# Silicon vacancies, calculated maximum shift of a host atom, defect formation energy, density of states near the Fermi level and outward shift of the neighbours

The following maximum shift of a host atom, defect formation energy, density of states near the Fermi level and outward shift of the neighbours of 17 silicon vacancies come from calculations I ran in GPAW with PBEsol.

\begin{tabular}{lrrrrrr}
\hline
crystal & crystal structure & defect & max. shift of a host atom (Å) & defect formation energy (eV) & DOS within 0.4 eV of the Fermi level (states/eV per atom) & mean outward shift of neighbours (Å) \\
\hline
Li2Ga2SiGe & P-4m2 & Si vacancy, cell of 23 atoms & 2.0 & 1.4 & 0.151 & 0.114 \\
NbAlSiC & R3m & Si vacancy, cell of 27 atoms & 0.1 & 1.9 & 0.335 & -0.030 \\
SiGe & Iba2 & Si vacancy, cell of 31 atoms & 1.0 & 1.2 & 0.207 & -0.364 \\
Si4GeSn3 & R3m & Si vacancy (site 3 of 4), cell of 31 atoms & 0.4 & 1.4 & 0.182 & -0.249 \\
W2MoSi5Ge & Cm & Si vacancy (next to 3 Ge, 1 Mo, 2 Si and 4 W), cell of 26 atoms & 0.2 & 2.6 & 0.369 & -0.019 \\
Si2GeC & P3m1 & Si vacancy (site 2 of 4), cell of 31 atoms & 0.5 & 0.3 & 0.172 & 0.061 \\
TiTaSiGe & Pmm2 & Si vacancy (8-fold site), cell of 31 atoms & 0.2 & 2.3 & 0.581 & -0.065 \\
Li15Si4 & I-43d & Si vacancy, cell of 37 atoms & 0.2 & -0.1 & 0.196 & 0.110 \\
NbSi2 & I4/mmm & Si vacancy, cell of 26 atoms & 0.1 & 3.2 & 0.424 & 0.016 \\
Ti3NbSi4 & Pmmm & Si vacancy (site 2 of 2), cell of 31 atoms & 0.1 & 2.3 & 0.662 & -0.028 \\
Si4GeSn2C5 & P3m1 & Si vacancy (site 1 of 4), cell of 35 atoms & 0.4 & -1.1 & 0.054 & -0.173 \\
TaSi2 & P6\_222 & Si vacancy, cell of 26 atoms & 0.1 & 1.6 & 0.303 & -0.033 \\
SiP2 & Pa-3 & Si vacancy, cell of 23 atoms & 0.1 & 2.5 & 0.313 & -0.111 \\
Si3GeC2 & Pmm2 & Si vacancy (site 2 of 4), cell of 23 atoms & 0.4 & 0.7 & 0.186 & 0.304 \\
SiGe7 & R3 & Si vacancy, cell of 31 atoms & 1.1 & 1.8 & 0.230 & -0.384 \\
ZrSiO & P4/nmm & Si vacancy, cell of 23 atoms & 0.2 & 1.0 & 0.288 & -0.217 \\
Si4Ge3Sn & P3m1 & Si vacancy (site 4 of 4), cell of 31 atoms & 0.5 & 2.3 & 0.184 & -0.168 \\
\hline
\end{tabular}

In this set, knowing the outward shift of the neighbours of a crystal tells little about its maximum shift of a host atom. Of all entries, the Si vacancy in Si3GeC2 shows the largest outward shift of the neighbours (0.304 Å) and the Si vacancy in SiGe7 the smallest (-0.384 Å).